Here are 14 crystals with the spinel structure together with their mean nearest-neighbour distance and net spin moment per atom. These values are calculated, not measured: the method is PBEsol, and the program is VASP. The mean atomic mass is not a result of the calculations. It follows directly from the chemical formula.

```
crystal   mean nearest-neighbour distance (Å)  net moment per atom (μB)  mean atomic mass (u)
Ni2SiO4                                  1.77                      0.57                 29.92
Mn2SiO4                                  1.81                      1.40                 28.85
AlCo2O4                                  1.85                      0.99                 29.83
Co2GeO4                                  1.86                      0.86                 36.36
Fe2GeN4                                  1.88                      0.57                 34.34
Fe2GeC4                                  1.92                      0.37                 33.19
Mn2FeO4                                  1.95                      0.57                 32.82
Cr2NiO4                                  1.95                      0.57                 32.38
CdNi2O4                                  1.98                      0.28                 41.97
Ti2MnO4                                  1.99                      0.53                 30.67
In2CuO4                                  2.06                      0.14                 51.03
ZnCr2Se4                                 2.46                      0.86                 69.32
CaTi2S4                                  2.50                      0.25                 37.72
MgCr2Se4                                 2.52                      0.86                 63.45
```

Comparing the columns, crystals with a higher mean atomic mass mostly have a larger mean nearest-neighbour distance as well. An exception appears with Co2GeO4 and Ti2MnO4. Although Co2GeO4 has the higher mean atomic mass (36.36 u against 30.67 u), its mean nearest-neighbour distance of 1.86 Å is smaller than the 1.99 Å of Ti2MnO4. If we sort by mean nearest-neighbour distance, MgCr2Se4 comes out on top with 2.52 Å and Ni2SiO4 ends up last with 1.77 Å.